This log entry collects the density, lattice parameter a and degree of spin polarisation near the Fermi level of 9 crystals of space group F-43m, calculated at the r2SCAN level in VASP.

\begin{tabular}{lrrr}
\hline
crystal & density (g/cm³) & a (Å) & degree of spin polarisation (\%) \\
\hline
Fe2PtPb & 13.33 & 6.3505 & 24 \\
TiNbCo4 & 8.25 & 6.7171 & 31 \\
MnNiRhPb & 11.34 & 6.2843 & 46 \\
MnNiRhSn & 9.47 & 6.1715 & 46 \\
AlCoAgRu & 8.72 & 6.0784 & 52 \\
Ni2CuAg & 9.62 & 5.8419 & 66 \\
VInAgF6 & 4.19 & 8.5036 & 100 \\
BaSrHfVO6 & 7.08 & 8.0232 & 100 \\
SrCaZrVO6 & 4.85 & 7.9410 & 100 \\
\hline
\end{tabular}

The 3 crystals that contain vanadium have a mean degree of spin polarisation near the Fermi level of 100 %, against 44 % for the rest. As a rule, though with exceptions, the density is lower in crystals whose degree of spin polarisation near the Fermi level is higher. Compared with TiNbCo4, Ni2CuAg has a higher degree of spin polarisation near the Fermi level, 66 % against 31 %, and nevertheless a higher density, 9.62 g/cm³ against 8.25 g/cm³.